All the values in the table below come from calculations, not measurements: PET-OMat-S in UPET was used to work out the change in volume per atom and distance to the site's neighbours of 19 point defects in crystals that contain zinc.

```json
[
  {"crystal": "ZnAg2SiTe4", "crystal structure": "I-4", "defect": "12.5% Sb", "change in volume (%)": 1.29, "mean distance to neighbours (Å)": 2.904},
  {"crystal": "Mg3ZnTe4", "crystal structure": "P-43m", "defect": "Hg-doped, cell of 32 atoms", "change in volume (%)": 0.33, "mean distance to neighbours (Å)": 2.871},
  {"crystal": "ZnSnSb2", "crystal structure": "I-42d", "defect": "In-doped, cell of 32 atoms", "change in volume (%)": -0.35, "mean distance to neighbours (Å)": 2.850},
  {"crystal": "ZnAl2", "crystal structure": "P-3m1", "defect": "Mg-doped, −3% biaxial strain in the (0001) plane, cell of 27 atoms", "change in volume (%)": 0.96, "mean distance to neighbours (Å)": 2.847},
  {"crystal": "Zn2TeSe", "crystal structure": "R3m", "defect": "Cl-doped, cell of 28 atoms", "change in volume (%)": 1.75, "mean distance to neighbours (Å)": 2.813},
  {"crystal": "Zn5Te4S", "crystal structure": "R3m", "defect": "Ga-doped, cell of 40 atoms", "change in volume (%)": 0.98, "mean distance to neighbours (Å)": 2.716},
  {"crystal": "Zn2Co3", "crystal structure": "P3m1", "defect": "5.56% Al", "change in volume (%)": 0.79, "mean distance to neighbours (Å)": 2.591},
  {"crystal": "ZnCuS2", "crystal structure": "P3m1", "defect": "Ag-doped, +2% biaxial strain in the (0001) plane, cell of 36 atoms", "change in volume (%)": 0.90, "mean distance to neighbours (Å)": 2.485},
  {"crystal": "LiZnP", "crystal structure": "half-Heusler", "defect": "Ni-doped, cell of 48 atoms", "change in volume (%)": -0.81, "mean distance to neighbours (Å)": 2.425},
  {"crystal": "MgZnTe2", "crystal structure": "P-4m2", "defect": "P-doped, cell of 32 atoms", "change in volume (%)": -1.93, "mean distance to neighbours (Å)": 2.413},
  {"crystal": "Mg2Zn4Se3S3", "crystal structure": "P3m1", "defect": "Al-doped, cell of 36 atoms", "change in volume (%)": 0.05, "mean distance to neighbours (Å)": 2.359},
  {"crystal": "Zn6TeS5", "crystal structure": "P3m1", "defect": "Cu-doped, cell of 36 atoms", "change in volume (%)": -0.96, "mean distance to neighbours (Å)": 2.340},
  {"crystal": "ZnS", "crystal structure": "zinc blende", "defect": "25% P", "change in volume (%)": 0.61, "mean distance to neighbours (Å)": 2.338},
  {"crystal": "Ba3ZnN2O", "crystal structure": "P4/mmm", "defect": "Se-doped, cell of 28 atoms", "change in volume (%)": 5.06, "mean distance to neighbours (Å)": 2.241},
  {"crystal": "CaZn3O4", "crystal structure": "R3m", "defect": "25% F", "change in volume (%)": 7.50, "mean distance to neighbours (Å)": 2.208},
  {"crystal": "Zn3Si2GeN6", "crystal structure": "P31m", "defect": "In-doped, cell of 36 atoms", "change in volume (%)": 2.70, "mean distance to neighbours (Å)": 2.165},
  {"crystal": "ZnSnO3", "crystal structure": "R32", "defect": "N-doped, cell of 40 atoms", "change in volume (%)": 0.28, "mean distance to neighbours (Å)": 2.107},
  {"crystal": "MgZnO2", "crystal structure": "P2", "defect": "12.5% Ga", "change in volume (%)": 1.67, "mean distance to neighbours (Å)": 2.085},
  {"crystal": "Zn3GaInO6", "crystal structure": "R3m", "defect": "Ge-doped, cell of 44 atoms", "change in volume (%)": -1.29, "mean distance to neighbours (Å)": 2.011}
]
```

If you compare the change in volume per atom with the distance to the site's neighbours, you will not find any clear pattern here. Averaged over the 5 crystals that contain oxygen, the distance to the site's neighbours is 2.130 Å, compared with 2.580 Å for the remaining crystals. The distance to the site's neighbours ranges from 2.011 Å for Ge-doped Zn3GaInO6 up to 2.904 Å for ZnAg2SiTe4 with 12.5% Sb.